**Mean nearest-neighbour distance, energy above the bulk and minimum direct gap in single layers**

This table covers 10 single layers. It gives their mean nearest-neighbour distance, energy above the bulk and minimum direct gap, calculated with rev-vdW-DF2. The program was VASP.

```
crystal       mean nearest-neighbour distance (Å)  energy above the bulk (J/m²)  minimum direct gap (eV)
Bi2Te3                                      3.110                           0.4                    1.236
InSbTe2Se                                   2.945                           0.3                    0.607
W2Te3Se                                     2.641                           0.4                    1.199
CdGeSe2                                     2.606                           0.3                    0.261
ScInSe3                                     2.597                           0.4                    0.711
Ga3In3Te2Se4                                2.585                           0.2                    1.160
Ga4Se3S                                     2.429                           0.3                    2.115
WS2                                         2.415                           0.4                    1.891
Ge3Sb2O9                                    1.791                           0.7                    3.975
SiC                                         1.786                           0.4                    2.524
```

The mean nearest-neighbour distance is largest for Bi2Te3, 3.110 Å, and smallest for SiC, 1.786 Å. As a rule, the minimum direct gap is smaller where the mean nearest-neighbour distance is larger. The rule is not strict. An exception: Bi2Te3 has a larger mean nearest-neighbour distance than CdGeSe2 (3.110 Å against 2.606 Å). Its minimum direct gap is larger all the same (1.236 eV against 0.261 eV).